For 15 crystals that contain calcium, the table gives Debye temperature and density. The values come from PET-OMat-S calculations that I run in UPET 0.3.1.

| crystal | structure | elastic Debye temperature (K) | density (g/cm³) |
|---|---|---|---|
| CaIr2 | cubic Laves | 278.0 | 12.97 |
| CaLaSn5Pb | Pmmm | 175.1 | 7.23 |
| CaScBiTe2Se2 | P2/m | 212.4 | 5.46 |
| CaLi2Ag3 | P-3m1 | 212.2 | 5.18 |
| CaGa2C2 | P2/m | 481.4 | 4.53 |
| CaY2Se4 | P2/m | 262.2 | 4.40 |
| Ba2Ca3As2O2 | I4/mmm | 282.9 | 4.20 |
| CaMgFe4O8 | R3m | 589.1 | 4.18 |
| Ca2TiCrO6 | P4/mmm | 615.4 | 4.01 |
| CaIn2Si2 | P4mm | 242.6 | 3.80 |
| Ca4As2O | I4/mmm | 404.8 | 3.36 |
| Ca3SeS2 | P-3m1 | 395.4 | 2.99 |
| CaMg2N2 | P-3m1 | 692.9 | 2.89 |
| BaCaMg4P4 | P2/m | 417.7 | 2.79 |
| CaMgHN | C2 | 628.6 | 2.47 |

I see a tendency for the Debye temperature to be lower in crystals whose density is higher. Compare CaGa2C2 with CaIn2Si2. The density is 4.53 g/cm³ for CaGa2C2 and 3.80 g/cm³ for CaIn2Si2. The Debye temperature is 481.4 K and 242.6 K. So CaGa2C2 has the higher density and yet the higher Debye temperature. CaLaSn5Pb has the lowest Debye temperature, 175.1 K, and CaMg2N2 the highest, 692.9 K. The density hardly separates Ba2Ca3As2O2 (4.20 g/cm³) from CaMgFe4O8 (4.18 g/cm³), while the Debye temperature does: 282.9 K for Ba2Ca3As2O2, 589.1 K for CaMgFe4O8. The mean Debye temperature is 582.1 K among the crystals that contain magnesium (there are 4) and 323.9 K among the others. This kind of calculation leaves open whether each of these crystals can be made, and a few of them exist only on paper.